**Calculated values of ionisation energy, band gap and electron affinity for films with (001) faces**

The table lists the ionisation energy, band gap and electron affinity of 9 films with (001) faces, calculated with PBE in SIESTA. These calculations were performed on structures previously relaxed with PBEsol.

| crystal | crystal structure | film | ionisation energy (eV) | band gap (eV) | electron affinity (eV) |
|---|---|---|---|---|---|
| Na2CdSnS4(001) | I-42m | 6.6 Å | 6.33 | 0.7 | 5.66 |
| AlGaO3(001) | C2/m | 16.7 Å | 6.63 | 1.9 | 4.70 |
| TaNO(001) | C2/m | 6.4 Å | 5.87 | 1.9 | 3.99 |
| NaVO3(001) | C2/c | 8.3 Å | 6.73 | 2.8 | 3.97 |
| La2CdSnO6(001) | P2_1/c | 9.0 Å | 5.46 | 2.0 | 3.44 |
| ScN(001) | rock salt | 4.5 Å | 3.02 | 0.4 | 2.58 |
| ScAlN2(001) | I4_1/amd | 6.3 Å | 3.67 | 1.5 | 2.18 |
| SrCaSi(001) | Pnma | 18.0 Å | 1.57 | 0.6 | 1.01 |
| Ca3AsN(001) | Pnma | 13.3 Å | 1.21 | 0.9 | 0.33 |

On the whole, the electron affinity and the ionisation energy rose together: crystals whose electron affinity was larger mostly also had a higher ionisation energy. For Na2CdSnS4(001) and NaVO3(001), the relation was reversed: Na2CdSnS4(001) had the larger electron affinity (5.66 eV, compared with 3.97 eV), yet its ionisation energy (6.33 eV) was lower than that of NaVO3(001) (6.73 eV).